Maximum zone-centre phonon frequency without LO shift, minimum optical phonon frequency and mean nearest-neighbour distance for crystals of three elements

The following values are calculated, not measured: maximum zone-centre phonon frequency without LO shift, minimum optical phonon frequency and mean nearest-neighbour distance for 14 crystals of three elements, obtained with PET-OMat-S in UPET 0.3.1.

| crystal | max. phonon at Γ, no LO shift (cm⁻¹) | min. optical phonon at Γ (cm⁻¹) | mean nearest-neighbour distance (Å) |
|---|---|---|---|
| Ga2WB2 (Imm2) | 788 | 111.62 | 2.049 |
| W3MoN4 (P3m1) | 709 | 48.75 | 2.010 |
| ZrTa4C5 (C2/m) | 640 | 96.29 | 2.237 |
| In2AsN (R3m) | 449 | 53.37 | 2.323 |
| PtSO (P4/nmm) | 389 | -334.54 | 2.296 |
| ZrVSi2 (Cmmm) | 371 | -41.64 | 2.552 |
| TaNbCo4 (R-3m) | 357 | 10.65 | 2.510 |
| Ti2AlMo (P4/mmm) | 302 | 164.26 | 2.736 |
| FeCoNi6 (Fm-3m) | 296 | 130.24 | 2.487 |
| VGe2Sn (P-4m2) | 291 | -31.65 | 2.525 |
| Cs2SnCl6 (Fm-3m) | 280 | 37.29 | 2.773 |
| Fe3Co2Pt (P-3m1) | 258 | 110.25 | 2.476 |
| InFe2Co (P4/mmm) | 249 | 76.31 | 2.634 |
| Ca3Y3Sn2 (Pmmm) | 217 | 65.13 | 3.433 |

The largest mean nearest-neighbour distance in the table belongs to Ca3Y3Sn2 (3.433 Å), and the smallest to W3MoN4 (2.010 Å). There is a general tendency for the mean nearest-neighbour distance to be smaller in crystals whose maximum zone-centre phonon frequency without LO shift is higher, with some departures. This does not hold for ZrVSi2 and Fe3Co2Pt. Although the maximum zone-centre phonon frequency without LO shift of ZrVSi2 is higher (371 cm⁻¹ compared with 258 cm⁻¹), its mean nearest-neighbour distance is larger (2.552 Å compared with 2.476 Å). The same departure from the tendency appears for Ti2AlMo and VGe2Sn. Although Ti2AlMo has the higher maximum zone-centre phonon frequency without LO shift of the two (302 cm⁻¹ versus 291 cm⁻¹), its mean nearest-neighbour distance is larger: 2.736 Å against 2.525 Å.

Any negative entry among the phonon frequencies represents an imaginary mode. Its presence means that this form of the structure is not stable.